**Computed values of mean nearest-neighbour distance and density of states near the Fermi level for crystals of space group I4mm that contain sulfur**

For 7 crystals of space group I4mm that contain sulfur, the mean nearest-neighbour distance and density of states near the Fermi level given below were calculated with PBEsol, using VASP 6.6.1. The mean atomic mass is determined by the formula and requires no calculation.

```
crystal     mean nearest-neighbour distance (Å)  mean atomic mass (u)  DOS within 0.2 eV of the Fermi level (states/eV per atom)
Cd3TeSeS                                   2.69                    96                                                      0.162
Hg4PbSe2S3                                 2.68                   126                                                      0.357
Cd4PbSe2S3                                 2.68                    91                                                      0.117
CdSnPbS3                                   2.65                    89                                                      0.047
Zn4PbSe2S3                                 2.45                    72                                                      0.110
Ni6SbS2                                    2.27                    60                                                      0.814
Ni6SiS2                                    2.25                    49                                                      0.565
```

Crystals with a larger mean nearest-neighbour distance generally have a higher mean atomic mass as well. Although Cd3TeSeS has a larger mean nearest-neighbour distance than Hg4PbSe2S3 (2.69 Å and 2.68 Å), its mean atomic mass of 96 u is lower than the 126 u of Hg4PbSe2S3. The mean nearest-neighbour distance is largest for Cd3TeSeS, at 2.69 Å, and smallest for Ni6SiS2, at 2.25 Å.